### Tabulated refractive index and effective electron mass of crystals of two elements

Listed below are 12 crystals of two elements together with their refractive index and effective electron mass, as calculated with r2SCAN using the unnamed plane-wave code.

| crystal | structure | long-wavelength refractive index | electron mass (mₑ) |
|---|---|---|---|
| AlAs | zinc blende | 2.87 | 0.32 |
| Ga2S3 | Cc | 2.34 | 0.28 |
| SnO2 | P4_2/nmc | 2.18 | 0.18 |
| Li2Te | antifluorite | 2.14 | 0.35 |
| HfO2 | rutile | 2.09 | 0.77 |
| Lu2O3 | P-3m1 | 2.06 | 0.42 |
| Li2S | antifluorite | 1.91 | 0.40 |
| PbF2 | Pnma | 1.85 | 0.85 |
| AcCl3 | P6_3/m | 1.79 | 0.89 |
| Al2O3 | C2/m | 1.72 | 0.39 |
| SiO2 | P2_1/c | 1.54 | 0.51 |
| CaF2 | fluorite | 1.48 | 0.56 |

The table shows a tendency for the effective electron mass to be smaller in crystals whose refractive index is higher. The trend does not hold for HfO2 and Al2O3. Although the refractive index of HfO2 is higher, at 2.09 compared with 1.72, its effective electron mass is larger: 0.77 mₑ against 0.39 mₑ. Among these crystals, AcCl3 has the largest effective electron mass, at 0.89 mₑ, and SnO2 the smallest, at 0.18 mₑ. Although the refractive index of HfO2 (2.09) is close to that of Lu2O3 (2.06), their effective electron mass differs clearly: 0.77 mₑ against 0.42 mₑ.